## Films that contain chlorine and their calculated band gap and ionisation energy

Listed below are band gap and ionisation energy for 11 films that contain chlorine. None of the values is measured, since all come from PBE+D3(BJ) calculations in GPAW. The atomic positions and cell shapes had been optimised with PBEsol in advance.

```
crystal           crystal structure                    film  band gap (eV)  ionisation energy (eV)
CsCl(110)                 CsCl type                   5.7 Å           4.41                     5.5
Cu2BrCl(010)                 Pmc2_1                  19.8 Å           0.87                     5.0
Cd2AsCl(11-20)                  R3m                   8.8 Å           0.88                     5.2
Sb2PClO(100)                 P4/nmm                   7.8 Å           0.54                     4.5
Li2HCl(10-10)                  R-3m                   4.8 Å           3.89                     5.4
Ca2BrCl3(11-20)               P-6m2                  11.8 Å           4.08                     6.1
RbKCl2(11-20)                  R-3m                  11.3 Å           4.32                     5.7
Mg3H2Br2Cl2(100)                  –  7 Å, Br at the surface           4.15                     7.3
Mg3H2Cl2F2(100)                   –   7 Å, F at the surface           4.72                     6.7
Mg3H2I2Cl2(100)                   –   7 Å, I at the surface           2.48                     5.7
Mg3H2Cl4(100)                     –  7 Å, Cl at the surface           4.45                     7.6
```

In most cases, a higher ionisation energy goes with a larger band gap. One exception concerns Ca2BrCl3(11-20) and CsCl(110). Of the two, Ca2BrCl3(11-20) has the higher ionisation energy, at 6.1 eV compared with 5.5 eV. Its band gap of 4.08 eV is nevertheless smaller than the 4.41 eV found for CsCl(110). The mean ionisation energy is 6.8 eV over the 4 crystals that contain magnesium. Over all other crystals it is 5.3 eV.